Computed band gaps for crystals that contain yttrium

We calculated the band gaps of 10 crystals that contain yttrium with HSE06 in VASP 6.6.1. The table collects the results. Before the calculations, each structure was relaxed with r2SCAN. The mean atomic mass follows from the formula and is not a calculated result.

| crystal | mean atomic mass (u) | band gap (eV) |
|---|---|---|
| YAgSe2 (P2_12_12_1) | 88.7 | 2.08 |
| YAl (CsCl type) | 57.9 | 0.00 |
| LaY3Ta2Nb2O16 (C2) | 50.4 | 5.31 |
| YSc4In3N8 (Pm) | 45.3 | 2.04 |
| YSc2InN4 (C2/m) | 43.7 | 1.98 |
| YNbO4 (P-4m2) | 41.0 | 3.15 |
| Y3Sc4N7 (Cm) | 38.9 | 1.02 |
| Y2H2C (I-4m2) | 38.4 | 1.05 |
| YSc4AlN6 (P2/m) | 31.6 | 1.18 |
| YSc3Al2O9 (P3m1) | 28.1 | 4.49 |

The data show no clear connection between the mean atomic mass and the band gap. In the table, the largest band gap belongs to LaY3Ta2Nb2O16 (5.31 eV) and the smallest band gap to YAl (0.00 eV). Averaged over the 3 crystals that contain oxygen, the band gap is 4.32 eV. The remaining crystals average 1.34 eV.